The density of states near the Fermi level and distance to the site's neighbours shown below for 11 point defects in crystals that contain tantalum were calculated with PBE, with every run done in CP2K.

```
crystal     crystal structure                                           defect  DOS within 0.4 eV of the Fermi level (states/eV per atom)  mean distance to neighbours (Å)
TaS2                        –                                  8.33% In, sheet                                                       0.43                            2.596
HfTaPd2Si4                 Pm  12.5% Pt, −1% biaxial strain in the (100) plane                                                       0.37                            2.597
TaSe2                       –                                  4.17% Cl, sheet                                                       0.57                            2.608
TiTaSi2                  R-3m                                         14.3% Zr                                                       0.53                            2.656
TaW                      Cmmm                                           25% Fe                                                       0.75                            2.773
Ta                        bcc                                         12.5% Mn                                                       1.19                            2.822
TaMo5                    Cmmm                                           10% Pb                                                       0.64                            2.853
TaMoSe4                     –                                    25% Bi, sheet                                                       0.41                            2.863
TiTaAl6                P4/mmm                       Pb-doped, cell of 32 atoms                                                       0.30                            2.934
Ta3Al5                   Pmmm                                            5% Sn                                                       0.49                            2.945
HfTaSe4                     –                                  12.5% Bi, sheet                                                       0.39                            3.015
```

The density of states near the Fermi level and the distance to the site's neighbours appear to vary independently here. The largest distance to the site's neighbours in the table, 3.015 Å, is found for HfTaSe4 with 12.5% Bi. At the other end, TaS2 with 8.33% In has the smallest distance to the site's neighbours, 2.596 Å.